For 13 films that contain aluminium, the net spin moment per atom and work function were computed with the unnamed plane-wave code using r2SCAN. The values are collected in the table below. Relaxation of the crystal structures had been carried out with PBE before the present calculations.

```
crystal              crystal structure                     film  net moment per atom (μB)  work function (eV)
Hf5Mn2Al3(11-20)                     –   8 Å, Mn at the surface                       0.6                 3.3
TiAl5Co(001)                         –  13 Å, Ti at the surface                       0.1                 3.4
Mn4Al2BiSb(100)                      –  10 Å, Bi at the surface                       1.6                 4.1
Mn4Al2SbAs(100)                      –  10 Å, As at the surface                       1.6                 4.2
Mn2AlSb(001)                      P2_1                   14.8 Å                       1.5                 4.2
Mn4Al2PbSb(100)                      –  10 Å, Pb at the surface                       1.6                 4.2
Mn2AlAs(100)                      P2_1                    4.7 Å                       1.7                 4.2
Al3Co3Ni2Pt2(11-20)                  –   8 Å, Co at the surface                       0.7                 4.5
MnAlNiSi(110)                    F-43m                    4.0 Å                       0.8                 4.6
Mn2AlGa(110)                      Pmmm                    8.7 Å                       1.6                 4.7
AlFeCo2(110)                         –   8 Å, Al at the surface                       1.4                 4.7
Mn4Al6Co5Ni5(110)                    –  10 Å, Mn at the surface                       1.1                 4.7
Al2Fe3Ni5(101)                       –  10 Å, Al at the surface                       1.1                 4.7
```

At the upper end of the net spin moment per atom values stands Mn2AlAs(100) with 1.7 μB. The lower end is held by TiAl5Co(001), with 0.1 μB. In this set, knowing the work function of a crystal says little about its net spin moment per atom.